## The maximum shift of a host atom and defect formation energy of point defects in crystals that contain carbon

The table covers 17 point defects in crystals that contain carbon. For each one it lists the maximum shift of a host atom and defect formation energy, as calculated in VASP with PBEsol.

| crystal | crystal structure | defect | max. shift of a host atom (Å) | defect formation energy (eV) |
|---|---|---|---|---|
| Ti4CN3 | R-3m | Ti vacancy (next to 3 C and 3 N), cell of 31 atoms | 0.086 | 5.896 |
| Si5SnC6 | P3m1 | Si-on-Sn antisite, cell of 48 atoms | 0.233 | -3.317 |
| Zr3MoC4 | R-3m | O interstitial, cell of 33 atoms | 0.244 | 0.547 |
| SiC3 | P-4m2 | Si-on-C antisite (next to 2 C and 2 Si), +1% biaxial strain in the (001) plane, cell of 32 atoms | 0.256 | 3.385 |
| Nb2CO | R-3m | N interstitial, cell of 29 atoms | 0.569 | -0.334 |
| Re2C | P6_3/mmc | O interstitial, cell of 25 atoms | 0.125 | 3.064 |
| SnC | P3m1 | Sn interstitial, cell of 31 atoms | 0.920 | 5.968 |
| TaMo2Si2C5 | P3m1 | C vacancy (site 2 of 5), cell of 39 atoms | 0.352 | 0.346 |
| Si4GeC3 | P6_3mc | Si vacancy (site 1 of 2), cell of 31 atoms | 0.560 | 4.034 |
| Si6GeC5 | Pmm2 | C-on-Si antisite (site 2 of 4), cell of 48 atoms | 0.349 | 2.259 |
| Hf3TiC4 | Pmmm | Ti-on-Hf antisite (site 2 of 2), cell of 32 atoms | 0.043 | 0.427 |
| Si5C3 | P-43m | Si interstitial, cell of 33 atoms | 1.533 | 2.430 |
| MoSi4C5 | P3m1 | C vacancy (site 5 of 5), cell of 39 atoms | 0.201 | 0.784 |
| Al8BC5 | R-3m | N interstitial, cell of 43 atoms | 0.406 | -1.268 |
| HfTa2C3 | P-3m1 | Ta-on-Hf antisite, cell of 24 atoms | 0.033 | 0.921 |
| Ba2Ag2CS | P-6m2 | Li interstitial, cell of 25 atoms | 0.225 | 1.423 |
| Si7Sn2C | Cm | C-on-Sn antisite (site 1 of 2), cell of 30 atoms | 0.578 | 0.831 |

The maximum shift of a host atom runs from 0.033 Å for the Ta-on-Hf antisite in HfTa2C3 up to 1.533 Å for the Si interstitial in Si5C3. Knowing the maximum shift of a host atom of a crystal here tells you little about its defect formation energy. A similar maximum shift of a host atom does not mean a similar defect formation energy. For the N interstitial in Nb2CO the values are 0.569 Å and -0.334 eV, for the Si vacancy in Si4GeC3 they are 0.560 Å and 4.034 eV. Each defect is taken as neutral, and any atom added or removed is exchanged with the pure element.